# How point defects in crystals that contain boron differ in density of states near the Fermi level and change in volume per atom

For 7 point defects in crystals that contain boron, the density of states near the Fermi level and change in volume per atom shown below come from calculations with PBEsol, run in the unnamed code.

| crystal | crystal structure | defect | DOS within 0.4 eV of the Fermi level (states/eV per atom) | change in volume (%) |
|---|---|---|---|---|
| B13C2 | R-3m | N-doped, cell of 60 atoms | 0.2 | -0.627 |
| Ru2B3 | P6_3/mmc | 4.17% Ga | 0.2 | 2.608 |
| AgBF5 | P4/n | 10% O | 0.3 | -2.133 |
| WB2 | P6_3/mmc | 3.12% Ga | 0.3 | 2.578 |
| NbB2 | P6/mmm | 2.78% Al | 0.3 | 2.131 |
| ThIr3B2 | P6/mmm | Pd-doped, cell of 36 atoms | 0.4 | 0.105 |
| Ni2B | I4/mcm | N-doped, cell of 24 atoms | 0.7 | 0.441 |

Ru2B3 with 4.17% Ga tops the list for change in volume per atom with 2.608 %, while AgBF5 with 10% O comes last with -2.133 %. No clear pattern links change in volume per atom and density of states near the Fermi level among these crystals.